Listed below are 10 crystals of three elements, each with its density and mean nearest-neighbour distance as calculated with PET-OMAD-S in UPET.

| crystal | density (g/cm³) | mean nearest-neighbour distance (Å) |
|---|---|---|
| Nb4AsP3 (Pmm2) | 7.01 | 2.53 |
| TaNb2C3 (I4/mmm) | 10.13 | 2.21 |
| GeSe2O6 (P2_1/c) | 4.32 | 1.75 |
| Al2CuPt (P2/m) | 9.29 | 2.61 |
| Li2PdBr4 (P4/mmm) | 4.21 | 2.60 |
| NiRuGe4 (R-3m) | 7.89 | 2.46 |
| Y3Sc4N7 (Cm) | 5.16 | 2.26 |
| Zr5TiN6 (P-6m2) | 7.18 | 2.24 |
| ZrNbNi2 (Pm) | 8.28 | 2.56 |
| Na2HF (P4/mmm) | 2.10 | 2.35 |

At the top of the range in mean nearest-neighbour distance stands Al2CuPt with 2.61 Å, while GeSe2O6, with 1.75 Å, sits at the bottom. Across these crystals, the density does not follow the mean nearest-neighbour distance in any evident way. For Al2CuPt and Li2PdBr4, the mean nearest-neighbour distance is close (2.61 Å and 2.60 Å), whereas the density is not (9.29 g/cm³ and 4.21 g/cm³).